Table of distance to the site's neighbours and change in volume per atom, point defects in crystals that contain silicon

Calculations with PBEsol in Quantum ESPRESSO were carried out for 9 point defects in crystals that contain silicon. The table gives the resulting distance to the site's neighbours and change in volume per atom.

```
crystal     crystal structure                                             defect  mean distance to neighbours (Å)  change in volume (%)
La2MnCoSi2              P-4m2                          Y-doped, cell of 24 atoms                            2.953                  -1.3
ZrTiSi2                    Pm                                             25% Ta                            2.696                   0.0
WSi2                   I4/mmm                          V-doped, cell of 27 atoms                            2.574                  -0.7
Si5Ge                    C2/m                         As-doped, cell of 36 atoms                            2.442                   0.2
CoNiSi4                  R-3m                         Pt-doped, cell of 24 atoms                            2.436                   3.5
BeSiP2                    R3m                                              25% B                            2.043                  -5.1
ZrSiC2                   P3m1                                            12.5% N                            2.041                  -1.1
Si                   P6_3/mmc  2.78% N, −1.5% biaxial strain in the (0001) plane                            1.987                  -1.8
SiGe2SnO8                Imm2                                              25% B                            1.917                   0.3
```

The distance to the site's neighbours ranges from 1.917 Å for SiGe2SnO8 with 25% B to 2.953 Å for Y-doped La2MnCoSi2. For these crystals, knowing the distance to the site's neighbours gives little indication of the change in volume per atom. A similar distance to the site's neighbours does not imply a similar change in volume per atom: BeSiP2 with 25% B (2.043 Å) and ZrSiC2 with 12.5% N (2.041 Å) have values of the change in volume per atom of -5.1 % and -1.1 %.